## Crystals that contain tin: computed density of states near the Fermi level and entropy at 298 K

We calculated the density of states near the Fermi level and entropy at 298 K of 16 crystals that contain tin. The method was PBEsol, and the program was VASP. The results are in the table.

| crystal | DOS within 0.2 eV of the Fermi level (states/eV per atom) | entropy at 298 K (J/(K·mol of atoms)) |
|---|---|---|
| YAu2Sn (Heusler) | 0.32 | 50.48 |
| AuSn (NiAs type) | 0.32 | 48.73 |
| CuAuSn (I4/mmm) | 0.30 | 45.26 |
| LuZnSn (half-Heusler) | 0.52 | 43.10 |
| ZrNi2Sn (Heusler) | 0.57 | 38.60 |
| GeSn (zinc blende) | 0.05 | 38.56 |
| NiSn (P6/mmm) | 0.62 | 36.96 |
| LuRu2Sn (Heusler) | 1.15 | 36.70 |
| MgCuSn (half-Heusler) | 0.34 | 34.54 |
| Li2AuSn (F-43m) | 0.25 | 33.92 |
| SiSn (R-3m) | 0.25 | 33.44 |
| HfNiSn (half-Heusler) | 0.80 | 33.10 |
| Ti2Sn (P6_3/mmc) | 0.61 | 31.78 |
| Li2CuSn (F-43m) | 0.25 | 29.18 |
| Cr3Sn (Pm-3n) | 0.92 | 26.87 |
| Si3Sn (P3m1) | 0.10 | 25.95 |

In these crystals, the density of states near the Fermi level did not follow the entropy at 298 K in any clear way. YAu2Sn had the highest entropy at 298 K in the table, 50.48 J/(K·mol of atoms). Si3Sn had the lowest, 25.95 J/(K·mol of atoms). The mean entropy at 298 K was 44.60 J/(K·mol of atoms) for the 4 crystals that contain gold. It was 34.06 J/(K·mol of atoms) for all other crystals.